**Effective electron masses of crystals that contain arsenic**

7 crystals that contain arsenic were calculated with r2SCAN in VASP 6.6.1. The table gives their effective electron masses. All geometries come from a prior relaxation with PBEsol. The mean atomic mass is not a calculated result. It follows from the formula.

<table>
<tr><th>crystal</th><th>mean atomic mass (u)</th><th>electron mass (mₑ)</th></tr>
<tr><td>In5As2P3 (R3m)</td><td>81.69</td><td>0.05</td></tr>
<tr><td>Ga5As2P3 (R3m)</td><td>59.14</td><td>0.20</td></tr>
<tr><td>Al5As2P3 (R3m)</td><td>37.77</td><td>0.33</td></tr>
<tr><td>Al7SbAs6 (I-4m2)</td><td>54.30</td><td>0.35</td></tr>
<tr><td>PbSbAsO6 (P-31c)</td><td>55.54</td><td>0.39</td></tr>
<tr><td>MgSiAs2 (Pna2_1)</td><td>50.56</td><td>0.40</td></tr>
<tr><td>CoAgAsCl (R3m)</td><td>69.29</td><td>0.50</td></tr>
</table>

The effective electron mass is largest for CoAgAsCl at 0.50 mₑ and smallest for In5As2P3 at 0.05 mₑ. In this set, mean atomic mass shows no clear dependence on effective electron mass.